### Calculated formation energy, density and volume per atom of crystals that contain gallium

Below are 16 crystals that contain gallium with their formation energy, density and volume per atom. The values come from SG4 calculations in VASP 6.6.1. The mean atomic mass is fixed by the formula and is not an output of the calculations.

| crystal | structure | formation energy (eV/atom) | mean atomic mass (u) | density (g/cm³) | volume per atom (Å³) |
|---|---|---|---|---|---|
| GaHgSbTe | R3m | -0.0916 | 129.9 | 6.9 | 31.236 |
| Ga2In5Sb7 | R3m | -0.0110 | 111.8 | 5.7 | 32.809 |
| Zn2GaAgTe4 | I-42m | -0.2701 | 102.3 | 5.9 | 28.769 |
| GaSb | rock salt | 0.0083 | 95.7 | 7.0 | 22.848 |
| GaIn3Sb2P2 | R3m | -0.0738 | 90.0 | 5.3 | 28.185 |
| Ga2In5As7 | R3m | -0.1555 | 88.4 | 5.5 | 26.559 |
| Ga2TeSe2 | I4_1md | -0.4560 | 85.0 | 5.1 | 27.938 |
| Ga3In2As5 | Imm2 | -0.2068 | 81.3 | 5.5 | 24.676 |
| Ga3CuP2Te2 | P-4m2 | -0.2497 | 73.7 | 5.3 | 23.114 |
| Ga2TeS2 | I4_1md | -0.5274 | 66.2 | 4.4 | 24.913 |
| Al2Ga3As5 | Imm2 | -0.3050 | 63.8 | 4.7 | 22.643 |
| MgGa2SiAs4 | Aem2 | -0.2167 | 61.4 | 4.4 | 22.929 |
| Ga3InP4 | P-43m | -0.2951 | 56.0 | 4.4 | 21.201 |
| AlGaAsP | R3m | -0.3555 | 50.7 | 3.9 | 21.348 |
| GaP | rock salt | -0.0821 | 50.3 | 5.1 | 16.287 |
| Ga3CuP2S2 | P-4m2 | -0.4494 | 49.8 | 4.3 | 19.102 |

The formation energy ranges from -0.5274 eV/atom for Ga2TeS2 to 0.0083 eV/atom for GaSb. The density and the formation energy tend to rise together.

Zn2GaAgTe4 and GaP go against this: Zn2GaAgTe4 has the higher density (5.9 g/cm³ against 5.1 g/cm³), yet its formation energy is lower (-0.2701 eV/atom against -0.0821 eV/atom). The mean formation energy is -0.0420 eV/atom over the 4 crystals that contain antimony and -0.2974 eV/atom over the remainder.